Below we give the density and mean nearest-neighbour distance for 9 crystals that contain arsenic, as calculated with PBEsol in the unnamed code. The mean atomic mass does not come from the calculations but follows directly from the formula.

```
crystal         structure  mean atomic mass (u)  density (g/cm³)  mean nearest-neighbour distance (Å)
In3BBiAs3            Amm2                  98.6              7.0                               2.4867
Ga4In4Bi4Sb3As        R3m                 125.9              6.4                               2.7323
Y2AsTe               R-3m                  95.1              6.1                               2.9007
Ga2AsN                 Cm                  57.1              5.9                               2.0845
AlGa2InSb2AsP          Cm                  78.8              5.0                               2.4860
Ba3AlAs3             Cmce                  94.8              5.0                               2.8355
Ga4SbAsP2              Cm                  67.2              4.9                               2.3994
AlGa2In3As3P3          Cm                  69.0              4.8                               2.4678
AlAsN2O                Cc                  29.2              3.5                               1.7386
```

A larger mean nearest-neighbour distance mostly goes with a higher mean atomic mass in this set. One exception is Y2AsTe: its mean nearest-neighbour distance is larger than that of Ga4In4Bi4Sb3As (2.9007 Å against 2.7323 Å), yet its mean atomic mass is lower (95.1 u against 125.9 u). The table spans mean nearest-neighbour distance values between 1.7386 Å, for AlAsN2O, and 2.9007 Å, for Y2AsTe.